**Density of states near the Fermi level and surface energy for films with (100) faces**

Here we look at 12 films with (100) faces. For each one, the table gives the density of states near the Fermi level and surface energy, calculated with PBE using ABINIT 10.8.3.

| crystal | crystal structure | film | DOS within 0.2 eV of the Fermi level (states/eV per atom) | surface energy (J/m²) |
|---|---|---|---|---|
| HfSi(100) | Pnma | 10.4 Å | 0.521 | 2.42 |
| WMoSi4(100) | C2/m | 7.9 Å | 0.548 | 2.35 |
| ZrSi(100) | Pnma | 14.0 Å | 0.543 | 2.33 |
| ZrTiSi2(100) | Pmn2_1 | 7.5 Å | 0.582 | 1.82 |
| TiAl2(100) | Cmmm | 5.9 Å | 0.702 | 1.73 |
| HfTiSi2Ge2(100) | C2 | 6.6 Å | 0.596 | 1.54 |
| TiTaS2(100) | Imm2 | 6.6 Å | 1.054 | 1.50 |
| ZrGa3(100) | I4/mmm | 7.8 Å | 0.682 | 1.45 |
| ZrPtGe2(100) | Pmn2_1 | 8.2 Å | 0.529 | 1.15 |
| AlGa(100) | Aem2 | 4.6 Å | 0.492 | 0.68 |
| BaSi(100) | Cmcm | 5.0 Å | 1.170 | 0.66 |
| InBi(100) | P4/nmm | 7.5 Å | 0.571 | 0.36 |

Knowing the density of states near the Fermi level of a crystal here does not tell you much about its surface energy. The surface energy runs from 0.36 J/m² for InBi(100) up to 2.42 J/m² for HfSi(100).